### Computed Fermi velocity and net spin moment per atom of crystals that contain manganese

The table lists Fermi velocity and net spin moment per atom for 15 crystals that contain manganese, all calculated with PBE in FLEUR. The crystal structures had been relaxed with LDA beforehand.

```
crystal,mean Fermi velocity (×10⁵ m/s),net moment per atom (μB)
MnSe (rock salt),5.77,2.085
MnRh (CsCl type),4.42,2.009
MnFe3 (P4/mmm),2.56,1.740
Mn2FeCo (Pmmm),2.25,1.600
MnSe (NiAs type),3.16,1.595
MnFe (CsCl type),3.23,1.477
MnCo2Si (Heusler),5.29,1.250
MnCrAl2 (Heusler),3.84,1.101
MnNi3 (Cu3Au type),2.42,1.095
MnCrGa2 (Heusler),3.68,1.044
MnTe (NiAs type),2.81,1.019
MnAl (CsCl type),2.83,0.919
MnSiSb2 (P3m1),4.15,0.834
MnAl2Ni (P4/mmm),4.74,0.499
MnZn3 (Cu3Au type),4.38,0.486
```

The largest net spin moment per atom was found for MnSe (rock salt), at 2.085 μB. The smallest net spin moment per atom was that of MnZn3, at 0.486 μB. Sorting by Fermi velocity gave no clear order in net spin moment per atom. MnRh and MnZn3 had nearly the same Fermi velocity (4.42 ×10⁵ m/s and 4.38 ×10⁵ m/s) but clearly different net spin moment per atom: 2.009 μB against 0.486 μB.